Formation energy, density and lattice parameter a of crystals of space group P6_3/mcm

The table below lists the formation energy, density and lattice parameter a of 9 crystals of space group P6_3/mcm. All values were calculated with r2SCAN in the unnamed plane-wave code.

```
crystal,formation energy (eV/atom),density (g/cm³),a (Å)
La5Sn3,-0.824,6.28,9.52
Y5Si3H,-0.822,4.52,8.47
Th5Sb3,-0.787,10.28,9.41
Y5Si3C,-0.752,4.49,8.45
Hf5Ge3,-0.734,12.16,7.96
Ta5Si3,-0.542,12.90,7.49
Th5Bi3,-0.518,11.51,9.58
Ta5Ge3,-0.312,14.04,7.61
Ta5C3,0.057,15.67,6.73
```

In general, the lattice parameter a falls as the density rises, though not in every case. The tendency does not hold for Th5Bi3 and Y5Si3C: Th5Bi3 has the higher density, 11.51 g/cm³ against 4.49 g/cm³, but a larger lattice parameter a, 9.58 Å against 8.45 Å.

The mean lattice parameter a is 7.28 Å for the 3 crystals that contain tantalum. It is 8.90 Å for all other crystals in the table. Down the group, the lattice parameter a rises at each step: Ta5C3 6.73 Å, Ta5Si3 7.49 Å, Ta5Ge3 7.61 Å. The lattice parameter a ranges from 6.73 Å for Ta5C3 to 9.58 Å for Th5Bi3.